We calculate the minimum optical phonon frequency and entropy at 298 K of 7 crystals of two elements with PET-OMAD-S, running UPET 0.3.1, and collect the results in this table.

| crystal | min. optical phonon at Γ (cm⁻¹) | entropy at 298 K (J/(K·mol of atoms)) |
|---|---|---|
| Be5Pt (F-43m) | 272.9 | 14.43 |
| TiSi (Pnma) | 171.5 | 20.51 |
| OsS2 (Pnnm) | 130.3 | 21.53 |
| NbP2 (C2/m) | 158.1 | 22.21 |
| CaF2 (Pnma) | 83.5 | 24.32 |
| AlNi (Pmmn) | 61.2 | 25.71 |
| CuS2 (Pa-3) | 101.6 | 29.57 |

As a rule, though not without exceptions, the minimum optical phonon frequency is lower where the entropy at 298 K is higher. The tendency does not hold for NbP2 and OsS2. Although NbP2 has a higher entropy at 298 K (22.21 J/(K·mol of atoms), against 21.53 J/(K·mol of atoms) for OsS2), its minimum optical phonon frequency of 158.1 cm⁻¹ is higher than the 130.3 cm⁻¹ of OsS2.